**Band gap and mean nearest-neighbour distance of crystals of space group P-3m1 that contain oxygen**

Using the unnamed code with PBEsol, band gap and mean nearest-neighbour distance were calculated for 12 crystals of space group P-3m1 that contain oxygen. The table gives the results.

| crystal | band gap (eV) | mean nearest-neighbour distance (Å) |
|---|---|---|
| BaSr2Zr3O9 | 3.2 | 2.232 |
| MgHfAl2O6 | 2.3 | 1.896 |
| HfSnO4 | 2.3 | 1.926 |
| Ba3HfTi2O9 | 2.2 | 2.153 |
| Lu2SeO2 | 2.0 | 2.349 |
| Hf2TiO6 | 1.9 | 2.105 |
| Sb2O3 | 0.3 | 2.255 |
| Sr3TaNb2O9 | 0.0 | 2.164 |
| Ti4In2NO | 0.0 | 2.298 |
| Zr2NbO6 | 0.0 | 2.159 |
| HfAu2PbO4 | 0.0 | 2.055 |
| Ti3Mo3C2O4 | 0.0 | 2.161 |

At 2.349 Å, the mean nearest-neighbour distance of Lu2SeO2 is the largest in the set, while MgHfAl2O6 sits at the bottom with 1.896 Å. Plotted against each other, band gap and mean nearest-neighbour distance show no clear pattern for these crystals.